The table lists the maximum atomic spin moment and gap between filled and empty levels of 10 point defects in crystals that contain nitrogen, all calculated with PBE in Quantum ESPRESSO 7.5.

```
crystal,crystal structure,defect,max. spin moment of an atom (μB),gap between filled and empty levels (eV)
Si5GeN8,I-4,"Al-doped, cell of 28 atoms",0.06,0.0
Si3Ge3N8,Cc,"N vacancy (site 2 of 8), cell of 27 atoms",0.08,0.2
ScAlN2,P3m1,"Sc interstitial, cell of 37 atoms",0.09,0.1
Si2GeN4,Cc,"N-on-Ge antisite, cell of 28 atoms",0.17,0.2
Y2CBrN3,Cmmm,"Ge-doped, cell of 28 atoms",0.18,0.4
Al3InN4,P-43m,"N interstitial, cell of 33 atoms",0.21,0.8
Y2InN3,Immm,"In vacancy, cell of 29 atoms",0.29,0.0
MgZnSi2N4,P2_1,12.5% C,0.35,0.6
Ge2SiN4,P2_1/m,"C-doped, cell of 28 atoms",0.40,0.6
Si3N4,P31c,"Si vacancy (site 2 of 2), cell of 27 atoms",0.59,0.0
```

As far as this table goes, the maximum atomic spin moment does not follow the gap between filled and empty levels in any clear way.